For 7 films that contain phosphorus, the table reports the electron affinity, ionisation energy and minimum direct gap as calculated with HSE06+D3(BJ) in VASP. The geometries rest on a prior relaxation with r2SCAN, a different method from the one used for the values.

| crystal | crystal structure | film | electron affinity (eV) | ionisation energy (eV) | minimum direct gap (eV) |
|---|---|---|---|---|---|
| Ga3In2As4P(11-20) | R3m | 4.1 Å | 3.351 | 5.678 | 2.524 |
| In3P2N(11-20) | P3m1 | 3.9 Å | 3.465 | 6.014 | 2.583 |
| Cd2PCl(11-20) | R3m | 10.8 Å | 3.692 | 5.340 | 1.648 |
| Al2GaIn2P5(11-20) | R3m | 8.0 Å | 3.812 | 5.916 | 2.396 |
| In3AsPN(010) | Cm | 8.1 Å | 4.045 | 5.613 | 1.587 |
| In2SbP(11-20) | P3m1 | 6.7 Å | 4.106 | 5.407 | 1.718 |
| CuP2(001) | P2_1/c | 13.7 Å | 5.196 | 5.616 | 0.685 |

As a rule, the minimum direct gap is smaller where the electron affinity is larger, with some exceptions. One exception involves In3P2N(11-20) and Ga3In2As4P(11-20). The electron affinity of In3P2N(11-20) (3.465 eV) exceeds that of Ga3In2As4P(11-20) (3.351 eV), while its minimum direct gap (2.583 eV) is larger than that of Ga3In2As4P(11-20) (2.524 eV). The table places In3P2N(11-20) at the top in minimum direct gap with 2.583 eV and CuP2(001) at the bottom with 0.685 eV.